Calculated Fermi velocity and maximum atomic spin moment of crystals of three elements

The following table covers 8 crystals of three elements. Their Fermi velocity and maximum atomic spin moment are not measured values but results of LAK calculations that I carried out with VASP. The geometry of each crystal comes from a prior relaxation with PBE.

<table>
<tr><th>crystal</th><th>structure</th><th>mean Fermi velocity (×10⁵ m/s)</th><th>max. spin moment of an atom (μB)</th></tr>
<tr><td>MnRh2Ge</td><td>Heusler</td><td>6.455</td><td>3.929</td></tr>
<tr><td>CrAuTe2</td><td>P-3m1</td><td>5.348</td><td>3.558</td></tr>
<tr><td>TiCo2Sn</td><td>Heusler</td><td>4.537</td><td>1.403</td></tr>
<tr><td>MnFe2Co</td><td>R3m</td><td>3.800</td><td>3.013</td></tr>
<tr><td>CoNi2Pd</td><td>F-43m</td><td>3.692</td><td>2.197</td></tr>
<tr><td>MnFe2Ge</td><td>Heusler</td><td>2.803</td><td>2.701</td></tr>
<tr><td>VWSb2</td><td>P-3m1</td><td>2.291</td><td>1.961</td></tr>
<tr><td>MnWSb2</td><td>P-3m1</td><td>2.078</td><td>3.760</td></tr>
</table>

Of the crystals in the table, MnRh2Ge has the highest Fermi velocity (6.455 ×10⁵ m/s) and MnWSb2 the lowest (2.078 ×10⁵ m/s). Across this set, the maximum atomic spin moment gives no reliable indication of the Fermi velocity.